### Computed volume per atom and density of crystals of two elements

Calculations with LDA in ABINIT supply the volume per atom and density of 8 crystals of two elements, and the table collects the results. Mean atomic mass is included for comparison, but it comes from the formula and not from the calculations.

| crystal | mean atomic mass (u) | volume per atom (Å³) | density (g/cm³) |
|---|---|---|---|
| PrHg (CsCl type) | 170.75 | 25.67 | 11.04 |
| HgS (P3_221) | 116.33 | 21.83 | 8.85 |
| BiO (R3m) | 112.49 | 20.28 | 9.21 |
| LuH2 (fluorite) | 59.00 | 9.91 | 9.88 |
| In2O3 (R-3c) | 55.53 | 12.35 | 7.47 |
| Al2Cu (antifluorite) | 39.17 | 15.18 | 4.29 |
| Al2Cu (P4/mmm) | 39.17 | 15.35 | 4.24 |
| BeNi (CsCl type) | 33.85 | 8.37 | 6.72 |

The volume per atom ranges from 8.37 Å³ for BeNi up to 25.67 Å³ for PrHg, so these two crystals mark the smallest and the largest volume per atom in the table. A general trend links the two properties, in that a larger volume per atom usually comes with a higher mean atomic mass. Compare Al2Cu (P4/mmm) with LuH2: Al2Cu (P4/mmm) has the larger volume per atom, 15.35 Å³ against 9.91 Å³, while its mean atomic mass of 39.17 u is lower than the 59.00 u of LuH2. With LDA, volumes are usually slightly smaller than measured, and this leads to densities that are slightly too high.